The table below lists the minimum direct gaps of 11 crystals that contain oxygen, calculated with EV93 in VASP 6.6.1. Structural relaxation was carried out separately, with r2SCAN, before the present calculations. Unlike the other columns, the mean atomic mass is not obtained from the calculations but from the composition.

```
crystal    structure  mean atomic mass (u)  minimum direct gap (eV)
InBi2BrO4     P4/mmm                  84.6                    2.477
LaAgO2      P6_3/mmc                  69.7                    3.357
Sr3Ta2O8        R-3m                  57.9                    4.994
HfSn3O8         Cmmm                  55.2                    2.423
W3MoO12         I4mm                  52.5                    0.581
La2CdSiO6        R-3                  51.4                    4.300
LiTaO3           R3c                  47.2                    4.140
ZnSnO3           R3c                  46.4                    1.726
CaLa2SiO6        R-3                  44.2                    4.085
Sc2CuAgO4      P-6m2                  40.7                    2.419
MgO2            Pa-3                  18.8                    4.426
```

No clear relation between the mean atomic mass and the minimum direct gap is apparent in this table. A similar mean atomic mass does not imply a similar minimum direct gap: LiTaO3 (47.2 u) and ZnSnO3 (46.4 u) have values of the minimum direct gap of 4.140 eV and 1.726 eV.